Computed density, density of states near the Fermi level and volume per atom of crystals of space group P-6m2

The following table covers 10 crystals of space group P-6m2. It shows their calculated density, density of states near the Fermi level and volume per atom, obtained with PBE in the unnamed code.

```
crystal   density (g/cm³)  DOS within 0.2 eV of the Fermi level (states/eV per atom)  volume per atom (Å³)
Mg6GaSb             3.200                                                      0.408                  21.9
CaY6Ag              4.563                                                      1.935                  31.0
CaY6Au              5.292                                                      1.886                  30.2
Ni2PBr              6.079                                                      0.925                  15.6
Zn6GaSb             6.654                                                      0.374                  18.2
Co2SeS              7.012                                                      0.928                  13.6
Cu2TeSe             7.263                                                      0.569                  19.1
TaNb2P3             7.949                                                      0.211                  16.0
Ni3CuSn2            9.127                                                      0.476                  14.5
Co4GeSn             9.232                                                      1.431                  12.8
```

For most crystals here, the volume per atom and the density change in opposite directions. A larger volume per atom usually comes with a lower density. The tendency does not hold everywhere. Take Cu2TeSe and Ni2PBr. The volume per atom of Cu2TeSe is 19.1 Å³ and that of Ni2PBr is 15.6 Å³, so Cu2TeSe has the larger volume per atom. Even so, the density of Cu2TeSe is higher than that of Ni2PBr, 7.263 g/cm³ compared with 6.079 g/cm³. Although Cu2TeSe has the larger volume per atom, it is the denser crystal. This follows from the mean atomic mass, which is 83.4 u for Cu2TeSe but only 57.1 u for Ni2PBr. Dividing mass by volume, the heavier atoms give Cu2TeSe the higher density. Of all the crystals here, Co4GeSn has the highest density, with 9.232 g/cm³. The lowest density is found for Mg6GaSb, with 3.200 g/cm³.